# Calculated mean nearest-neighbour distance and density of crystals of space group P6_3mc

The table below lists the mean nearest-neighbour distance and density of 10 crystals of space group P6_3mc, as I calculated them with SevenNet-0 in SevenNet.

| crystal | mean nearest-neighbour distance (Å) | density (g/cm³) |
|---|---|---|
| MgAuSn | 2.8017 | 8.23 |
| SnSiO4 | 1.6699 | 2.55 |
| LaAuGe | 2.8217 | 9.28 |
| CuSeCN | 1.5140 | 3.53 |
| Zn2Sn3O8 | 2.0606 | 6.20 |
| NbSiC2 | 1.9338 | 4.88 |
| Y2AlN3 | 2.0936 | 4.25 |
| ZnSe | 2.4849 | 5.06 |
| SiGe | 2.4101 | 3.81 |
| CaGe2 | 2.7260 | 4.26 |

The density ranges from 2.55 g/cm³ for SnSiO4 to 9.28 g/cm³ for LaAuGe. In most pairs of crystals, the one with the higher density also has the larger mean nearest-neighbour distance. The tendency does not hold for Zn2Sn3O8 and CaGe2. The density of Zn2Sn3O8 is higher (6.20 g/cm³ against 4.26 g/cm³), but its mean nearest-neighbour distance (2.0606 Å) is smaller than that of CaGe2 (2.7260 Å). The crystals Y2AlN3 and CaGe2 have nearly the same density (4.25 g/cm³ and 4.26 g/cm³), but their mean nearest-neighbour distance differs clearly: 2.0936 Å against 2.7260 Å.